Crystals with the spinel structure compared by lattice parameter a, density and net spin moment per atom

The table lists the lattice parameter a, density and net spin moment per atom of 13 crystals with the spinel structure, calculated with PBEsol in GPAW.

| crystal | a (Å) | density (g/cm³) | net moment per atom (μB) |
|---|---|---|---|
| V2MnO4 | 8.3985 | 5.0 | 0.15 |
| MgCr2O4 | 8.3400 | 4.4 | 0.86 |
| CoRh2O4 | 8.4661 | 7.2 | 0.00 |
| Cr2FeS4 | 9.7180 | 4.2 | 1.19 |
| CrRh2O4 | 8.5065 | 6.9 | 0.00 |
| MnFe2O4 | 8.3516 | 5.3 | 0.71 |
| V2CuS4 | 9.7377 | 4.2 | 0.40 |
| AlFe2O4 | 8.2877 | 4.7 | 1.29 |
| MnRh2O4 | 8.5843 | 6.8 | 0.00 |
| Co2SiO4 | 8.0816 | 5.3 | 0.86 |
| FeRh2O4 | 8.5139 | 7.0 | 0.00 |
| Ti2MnO4 | 8.4853 | 4.7 | 0.53 |
| ZnNi2O4 | 8.1598 | 6.0 | 0.29 |

The net spin moment per atom tends to be smaller where the density is higher. Co2SiO4 runs against this: its density is higher than that of V2CuS4 (5.3 g/cm³ against 4.2 g/cm³), but its net spin moment per atom is larger (0.86 μB against 0.40 μB). Averaged over the 4 crystals that contain rhodium, the net spin moment per atom is 0.00 μB. The remaining crystals average 0.70 μB.